### Table of mean nearest-neighbour distance and minimum direct gap: crystals of space group P2_1/c

Calculated with r2SCAN+D3(BJ)-ATM in the unnamed plane-wave code, the mean nearest-neighbour distance and minimum direct gap of 13 crystals of space group P2_1/c are collected in the table below. Of the quantities shown, the mean atomic mass is the one set by the formula alone.

```
crystal,mean nearest-neighbour distance (Å),mean atomic mass (u),minimum direct gap (eV)
RuPSe,2.3852,70.34,1.0
TaIrO4,2.0085,72.86,1.1
C5Br4,1.6107,42.19,2.1
C5Cl4,1.5359,22.43,2.3
NbSbO4,1.9163,46.44,2.5
HfTiO4,1.9712,48.39,2.6
HC2,1.1947,8.34,2.7
TiO2,1.9068,26.62,2.7
H3C4O,1.1493,8.38,2.9
C5F4,1.3393,15.12,3.3
SiGeO4,1.7795,27.45,4.1
ZrO2,2.0863,41.07,4.2
H3CF,1.1513,6.81,7.8
```

At 7.8 eV, the minimum direct gap of H3CF is the largest in the set, and at 1.0 eV, that of RuPSe is the smallest. Where the mean atomic mass is higher, the minimum direct gap is usually smaller. Compare ZrO2 with HC2: the mean atomic mass is 41.07 u against 8.34 u, while the minimum direct gap is 4.2 eV against 2.7 eV, so ZrO2 has the larger minimum direct gap despite the higher mean atomic mass. Down the group, the minimum direct gap falls without a break: C5F4 3.3 eV, C5Cl4 2.3 eV, C5Br4 2.1 eV. Averaged over the 3 crystals that contain hydrogen, the minimum direct gap is 4.5 eV, against 2.6 eV for the rest.